Formation energy, mean nearest-neighbour distance and density of crystals that contain cobalt

We calculated the formation energy, mean nearest-neighbour distance and density of 10 crystals that contain cobalt with r2SCAN, using VASP, and collect the values below.

<table>
<tr><th>crystal</th><th>formation energy (eV/atom)</th><th>mean nearest-neighbour distance (Å)</th><th>density (g/cm³)</th></tr>
<tr><td>K2CoF6 (Fm-3m)</td><td>-2.479</td><td>2.0759</td><td>3.12</td></tr>
<tr><td>TiAl8CoNi4 (P2/m)</td><td>-0.558</td><td>2.4338</td><td>4.86</td></tr>
<tr><td>CoNi4Si10 (I4/m)</td><td>-0.392</td><td>2.3057</td><td>4.98</td></tr>
<tr><td>VCoO4 (Cmmm)</td><td>-1.956</td><td>1.8707</td><td>5.30</td></tr>
<tr><td>Co5Ni2Si2Ge2 (P3m1)</td><td>-0.191</td><td>2.3190</td><td>7.93</td></tr>
<tr><td>Zr3TiCo4Sb4 (P-43m)</td><td>-0.749</td><td>2.5916</td><td>7.96</td></tr>
<tr><td>Co2B (Pnma)</td><td>-0.113</td><td>2.0609</td><td>8.20</td></tr>
<tr><td>Ti2TaCo3 (Cm)</td><td>-0.051</td><td>2.4555</td><td>9.37</td></tr>
<tr><td>TiTaNb2Co8 (R3m)</td><td>-0.055</td><td>2.4528</td><td>10.02</td></tr>
<tr><td>AlCoCuW (P4mm)</td><td>0.083</td><td>2.4634</td><td>10.93</td></tr>
</table>

The formation energy is highest for AlCoCuW at 0.083 eV/atom and lowest for K2CoF6 at -2.479 eV/atom. The table shows a tendency for the density to rise along with the formation energy. An exception appears between TiAl8CoNi4 (formation energy -0.558 eV/atom, density 4.86 g/cm³) and VCoO4 (formation energy -1.956 eV/atom, density 5.30 g/cm³). The formation energy is higher for TiAl8CoNi4, but its density is lower.